Films with (0001) faces: calculated electron affinity, band gap and ionisation energy

The table lists the electron affinity, band gap and ionisation energy of 9 films with (0001) faces. All values were calculated with RPBE in GPAW 26.7.0. The atomic positions and cell shapes had been optimised with PBE in advance.

```
crystal	crystal structure	film	electron affinity (eV)	band gap (eV)	ionisation energy (eV)
Sn(0001)	P6_3/mmc	3.8 Å, H-capped	4.21	0.586	4.8
Ge15Sb2N18(0001)	–	8 Å, Sb at the surface	4.07	0.758	4.8
In2O3(0001)	R-3c	9.8 Å	4.94	1.421	6.4
SiSn(0001)	P-6m2	14.1 Å, H-capped	3.92	0.342	4.3
CaMg2Sb2(0001)	P-3m1	15.2 Å	2.66	1.219	3.9
Si3N4(0001)	P6_3/m	4.4 Å	4.38	1.205	5.6
Ge15P2N18(0001)	–	8 Å, P at the surface	4.49	0.953	5.4
Ge15As2N18(0001)	–	8 Å, As at the surface	4.32	0.890	5.2
Ge3N4(0001)	–	8 Å, N at the surface	4.96	0.689	5.6
```

Crystals with a higher ionisation energy tend to have a larger electron affinity. A counterexample is found in In2O3(0001) and Ge3N4(0001). With 6.4 eV against 5.6 eV, In2O3(0001) has the higher ionisation energy. With 4.94 eV against 4.96 eV, its electron affinity is still smaller than that of Ge3N4(0001).